# Mean nearest-neighbour distance and density of crystals of three elements

Using GPAW 26.7.0 with PBEsol, we computed the mean nearest-neighbour distance and density of 14 crystals of three elements, and the table reports the results. Unlike the other columns, the mean atomic mass is fixed by the formula and was not calculated.

| crystal | structure | mean nearest-neighbour distance (Å) | density (g/cm³) | mean atomic mass (u) |
|---|---|---|---|---|
| VCoGe | P6_3/mmc | 2.415 | 8.299 | 60.84 |
| Sc2AlAs3 | P-6m2 | 2.693 | 4.794 | 56.94 |
| AlAgGe | half-Heusler | 2.651 | 6.008 | 69.16 |
| KMo3Te3 | P6_3/m | 2.840 | 6.485 | 101.39 |
| Zr6ZnCu | Pm-3 | 2.761 | 7.180 | 84.53 |
| TaV3B4 | Pm | 2.033 | 8.214 | 47.13 |
| Sc3Co2Si3 | Cmcm | 2.449 | 4.603 | 42.12 |
| KSnSb | P6_3mc | 3.098 | 4.355 | 93.19 |
| Nb3Si3C5 | Cm | 1.934 | 6.069 | 38.46 |
| Ta2AsP | Amm2 | 2.536 | 11.969 | 116.95 |
| Pd2SiGe | P2_1/c | 2.455 | 8.562 | 78.39 |
| Li2AgBi | F-43m | 2.915 | 7.198 | 82.68 |
| Cs3AuTe | P6_3/mmc | 3.668 | 3.966 | 144.66 |
| In2NiAg | P2/m | 2.653 | 8.575 | 99.05 |

A larger mean nearest-neighbour distance is mostly accompanied by a higher mean atomic mass in this set, though not in every case. An example that departs from the trend is Li2AgBi. Its mean nearest-neighbour distance of 2.915 Å lies above the 2.536 Å of Ta2AsP, yet its mean atomic mass is lower: 82.68 u against 116.95 u.